Log entry, crystals of space group P2_1/m: formation energy, density and lattice parameter a

This table holds the formation energy, density and lattice parameter a for 9 crystals of space group P2_1/m. None of it is measured: the numbers were computed with PW91, using SIESTA 5.4.2.

```
crystal    formation energy (eV/atom)  density (g/cm³)  a (Å)
Li4H3ClO3                      -1.751              1.5  5.419
Li4H3BrO3                      -1.714              1.9  5.491
Li4H3IO3                       -1.665              2.2  5.574
LiSbS2                         -0.722              3.7  5.574
ZrHfNiP                        -0.988              9.0  5.241
ZrHfCoP                        -0.931              9.0  5.235
NbNi6Mo                        -0.220              9.3  4.497
NiIrGe2                        -0.261             10.8  5.363
PtIrSi2                        -0.698             12.2  5.501
```

- The density ranges from 1.5 g/cm³ for Li4H3ClO3 up to 12.2 g/cm³ for PtIrSi2.
- Where the density is higher, the formation energy is usually higher too.
- For PtIrSi2 and NbNi6Mo the rule breaks down. The density is 12.2 g/cm³ for PtIrSi2 and 9.3 g/cm³ for NbNi6Mo, while the formation energy is -0.698 eV/atom for PtIrSi2 and -0.220 eV/atom for NbNi6Mo, so the formation energy of PtIrSi2 is lower.

Keep in mind that volumes from PW91 are usually slightly larger than measured ones, which makes the densities slightly too low.